The table holds the elastic constant C13, elastic constant C11 and volume per atom of 9 crystals of two elements. All values are my own calculations with PET-OMAD-S+D3(BJ), run in UPET.

| crystal | C13 (GPa) | C11 (GPa) | volume per atom (Å³) |
|---|---|---|---|
| CdS (wurtzite) | 49.10 | 85.6 | 24.0 |
| MgCl2 (R-3m) | 10.88 | 75.2 | 21.0 |
| Sn3N4 (P6_3/m) | 72.46 | 144.8 | 16.3 |
| AlSb (wurtzite) | 29.59 | 94.8 | 28.2 |
| SnO2 (rutile) | 143.71 | 168.9 | 12.0 |
| Sb2S3 (R-3m) | 34.75 | 85.5 | 22.3 |
| TiO2 (rutile) | 161.66 | 174.7 | 10.2 |
| CdTe (wurtzite) | 32.05 | 61.5 | 33.0 |
| SnO2 (P4_2/mnm) | 143.41 | 154.2 | 12.0 |

Where the elastic constant C11 is higher, the elastic constant C13 tends to be higher too, with some exceptions. Compare AlSb with Sb2S3: the first has the higher elastic constant C11 (94.8 GPa against 85.5 GPa) and still the lower elastic constant C13 (29.59 GPa against 34.75 GPa).